Calculation setup: r2SCAN, code VASP. The table gives minimum direct gap and formation energy for 12 crystals of space group P4/nmm.

```
crystal   minimum direct gap (eV)  formation energy (eV/atom)
BaSrF4                        7.4                     -4.2220
BaIF                          4.5                     -3.2935
CaHF                          3.1                     -2.4488
SrHF                          3.3                     -2.4461
ThAgPO                        0.5                     -2.0908
MgHF                          2.0                     -1.9307
LaBiTe2O                      0.9                     -1.7487
SrAgSBr                       1.8                     -1.4139
MnPbSbF                       0.5                     -1.0349
TiPbN2                        0.9                     -0.7842
NaSrP                         0.7                     -0.7825
NaCuSe                        0.6                     -0.7327
```

Formation energy and minimum direct gap run against each other here: a higher formation energy mostly comes with a smaller minimum direct gap. TiPbN2 goes against this: its formation energy is higher than that of ThAgPO (-0.7842 eV/atom against -2.0908 eV/atom), yet its minimum direct gap is larger (0.9 eV against 0.5 eV). The substitution series MgHF 2.0 eV, CaHF 3.1 eV, SrHF 3.3 eV shows minimum direct gap rising with every step down the group. For the 6 entries that contain fluorine, the average minimum direct gap comes to 3.5 eV, and for the remainder to 0.9 eV.